# Calculated density and volume per atom across crystals with the hcp structure

The values of density and volume per atom in the table come from revPBE calculations in VASP on 7 crystals with the hcp structure.

| crystal | density (g/cm³) | volume per atom (Å³) |
|---|---|---|
| Li | 0.55 | 20.93 |
| B | 2.26 | 7.95 |
| Ge | 6.11 | 19.73 |
| As | 6.37 | 19.54 |
| Te | 6.58 | 32.21 |
| Sb | 7.30 | 27.70 |
| Yb | 7.48 | 38.40 |

Yb shows the largest volume per atom in the table (38.40 Å³), while B shows the smallest (7.95 Å³). A larger volume per atom tends to go with a higher density in this set. Li and As run against this tendency: Li has the larger volume per atom of the two (20.93 Å³ against 19.54 Å³), yet its density, 0.55 g/cm³, is lower than that of As, 6.37 g/cm³. The density equals the mean atomic mass divided by the volume per atom. With the mass in u and the volume in Å³, multiplying by 1.6605 gives g/cm³. revPBE usually gives volumes slightly larger than measured, and so densities slightly too low.